Calculations with HSE06+BSE in VASP were carried out for 8 crystals of three elements. The resulting refractive index at 589 nm with excitons and exciton binding energy are summarized in the table. The calculations were carried out on structures that had already been relaxed with HSE06. The mean atomic mass is not a result of the calculations but follows directly from the chemical formula.

```
crystal	structure	mean atomic mass (u)	refractive index at 589 nm, with excitons	binding energy of the lowest direct exciton (eV)
ZrTiO4	Pmmm	33.85	2.480	0.5
Ag2MoO4	spinel	53.67	2.236	0.7
Ca3PbF8	Pm-3m	39.95	1.681	1.4
K3SbO4	P-43n	37.88	1.755	1.6
TiSiO4	F-43m	23.32	1.689	2.3
NaBF4	Cmcm	18.30	1.346	2.3
LiBF4	Cmcm	15.62	1.361	2.4
Li2CO3	P6_3/mcm	12.31	1.723	2.8
```

The exciton binding energy is largest for Li2CO3 (2.8 eV) and smallest for ZrTiO4 (0.5 eV). Across the table, a higher mean atomic mass mostly coincides with a smaller exciton binding energy. The tendency does not hold for Ca3PbF8 and ZrTiO4. With a mean atomic mass of 39.95 u, Ca3PbF8 exceeds ZrTiO4 (33.85 u), but its exciton binding energy, 1.4 eV, is larger than that of ZrTiO4, 0.5 eV.